## Boron-doped crystals, change in volume per atom, substitution energy and distance to the site's neighbours

This table holds calculated change in volume per atom, substitution energy and distance to the site's neighbours for 18 boron-doped crystals. The method was PET-OMAD-S, and the program was UPET 0.3.1.

| crystal | crystal structure | defect | change in volume (%) | substitution energy (eV) | mean distance to neighbours (Å) |
|---|---|---|---|---|---|
| Ag | hcp | B-doped, cell of 36 atoms | 0.236 | 3.0 | 2.96 |
| ZnCdTe2 | R3m | B-doped, cell of 28 atoms | -2.253 | 2.8 | 2.34 |
| Zn3Ga2Se6 | R3 | B-doped, cell of 33 atoms | -2.873 | 2.1 | 2.11 |
| SiC | R3m | B-doped, cell of 40 atoms | 1.079 | 2.0 | 1.93 |
| Pt3Bi2S2 | I2_13 | B-doped, cell of 28 atoms | -0.590 | 2.0 | 2.03 |
| TiVRuC | P-3m1 | B-doped, cell of 32 atoms | 0.579 | 1.6 | 2.12 |
| WMoSi4C6 | P3m1 | B-doped, cell of 48 atoms | -1.332 | 1.6 | 1.74 |
| Ga3AlAs4 | P-43m | B-doped, cell of 32 atoms | -3.055 | 1.4 | 2.14 |
| Cu2ZnSnSe4 | I-4 | B-doped, cell of 32 atoms | -4.783 | 1.1 | 2.11 |
| SiGeSn | P-3m1 | B-doped, cell of 24 atoms | -3.764 | 1.1 | 2.17 |
| Ge11Sn | P3m1 | B-doped, cell of 48 atoms | -2.298 | 0.9 | 2.16 |
| Si2Ge5Sn | P3m1 | B-doped, cell of 32 atoms | -2.885 | 0.9 | 2.15 |
| Ge | Ia-3 | B-doped, cell of 32 atoms | -3.676 | 0.9 | 2.11 |
| Si5Ge7 | P3m1 | B-doped, cell of 36 atoms | -2.615 | 0.5 | 2.09 |
| Si5Ge3 | Cm | B-doped, cell of 32 atoms | -2.966 | 0.3 | 2.06 |
| ZrTa5C6 | P-3m1 | B-doped, cell of 48 atoms | 0.327 | 0.1 | 2.25 |
| Ta2NbC3 | I4/mmm | B-doped, cell of 30 atoms | 0.492 | 0.1 | 2.24 |
| Si5C | P3m1 | B-doped, cell of 24 atoms | 0.946 | -0.9 | 2.11 |

The substitution energy is highest for B-doped Ag and lowest for B-doped Si5C. The table shows no clear tendency connecting change in volume per atom with substitution energy.